**Maximum shift of a host atom, outward shift of the neighbours, defect formation energy and maximum gap near the Fermi level of scandium vacancies in crystals that contain nitrogen**

The table below lists the maximum shift of a host atom, outward shift of the neighbours, defect formation energy and maximum gap near the Fermi level of 6 scandium vacancies in crystals that contain nitrogen, all calculated with PBEsol in Quantum ESPRESSO 7.5.

| crystal | crystal structure | defect | max. shift of a host atom (Å) | mean outward shift of neighbours (Å) | defect formation energy (eV) | max. gap near the Fermi level (eV) |
|---|---|---|---|---|---|---|
| YSc4Al2N7 | Cm | Sc vacancy (site 4 of 4), cell of 41 atoms | 0.3 | 0.2 | 9.244 | 0.7 |
| Sc3AlIn3N7 | Cm | Sc vacancy (site 2 of 3), cell of 27 atoms | 0.2 | 0.2 | 9.052 | 1.7 |
| ScInN2 | R-3m | Sc vacancy, cell of 27 atoms | 0.2 | 0.2 | 9.056 | 2.2 |
| Sc3InN4 | R-3m | Sc vacancy (site 2 of 2), cell of 31 atoms | 0.1 | 0.1 | 9.793 | 1.0 |
| ScN | zinc blende | Sc vacancy, cell of 31 atoms | 0.4 | 0.4 | 6.495 | 1.7 |
| Sc4InN5 | C2/m | Sc vacancy (site 2 of 2), cell of 29 atoms | 0.2 | 0.2 | 9.463 | 1.1 |

Crystals with a larger outward shift of the neighbours mostly have a larger maximum shift of a host atom as well. Of the crystals in the table, the Sc vacancy in ScN has the largest maximum shift of a host atom, at 0.4 Å, and the Sc vacancy in Sc3InN4 has the smallest maximum shift of a host atom, at 0.1 Å.